For 9 point defects in crystals that contain nitrogen, change in volume per atom and maximum atomic spin moment were calculated with r2SCAN, using the unnamed plane-wave code. The results are tabulated below.

```
crystal   crystal structure                      defect  change in volume (%)  max. spin moment of an atom (μB)
Mn3N2                I4/mmm   C-doped, cell of 40 atoms                 -0.35                               3.5
GaN             zinc blende  Co-doped, cell of 32 atoms                 -0.08                               2.7
Ge3N4                P6_3/m                    8.33% Ni                  0.66                               1.9
CuPN2                 I-42d  Pd-doped, cell of 64 atoms                  0.79                               0.6
CsCSN                  Pnma  Ga-doped, cell of 32 atoms                  2.24                               0.6
Y2ScInN4                 Cm                      25% Ba                  7.20                               0.4
Al2InN3                  Cm   C-doped, cell of 36 atoms                  0.75                               0.3
SiN2                   Pa-3  Cl-doped, cell of 48 atoms                  2.50                               0.3
MgSiN2               Pna2_1                    12.5% Sb                  3.70                               0.2
```

The table shows maximum atomic spin moment falling as change in volume per atom rises. Crystals with a larger change in volume per atom mostly have a smaller maximum atomic spin moment. An exception: Ga-doped CsCSN has a larger change in volume per atom than C-doped Al2InN3 (2.24 %, 0.75 %), while its maximum atomic spin moment of 0.6 μB is larger than the 0.3 μB of C-doped Al2InN3. Y2ScInN4 with 25% Ba has the largest change in volume per atom, 7.20 %. C-doped Mn3N2 has the smallest, -0.35 %.